### Computed elastic constant C11, density and elastic constant C12 of crystals of space group P3m1

The values below were calculated, not measured. They cover elastic constant C11, density and elastic constant C12 for 13 crystals of space group P3m1 and were obtained with MACE-MPA-0 in MACE.

```
crystal,C11 (GPa),density (g/cm³),C12 (GPa)
CrWMoN3,599.06,10.829,293
TaVC,412.31,10.721,141
Co8RhRu,366.81,9.558,153
CoPdGe,156.61,9.370,106
Hg4Te2SeS,58.23,7.337,33
NbAlMo,301.06,7.332,154
LaGdSeO2,152.10,6.896,69
ZrTiVN3,387.37,6.344,154
ScGa4InN6,227.59,5.648,78
Ge7Sn,114.74,5.233,46
Zn2CdHgS4,82.08,5.088,43
CaZnCd2O4,122.44,5.081,80
MgZn2GeO4,139.26,4.509,84
```

A tendency showed between elastic constant C12 and elastic constant C11: the two mostly rose together. Against this tendency, NbAlMo had a higher elastic constant C12 than TaVC (154 GPa and 141 GPa) but a lower elastic constant C11 (301.06 GPa and 412.31 GPa).

A mean elastic constant C11 of 404.67 GPa was found for the 3 crystals that contain nitrogen, and of 190.56 GPa for the others. The elastic constant C11 ranged from 58.23 GPa for Hg4Te2SeS to 599.06 GPa for CrWMoN3.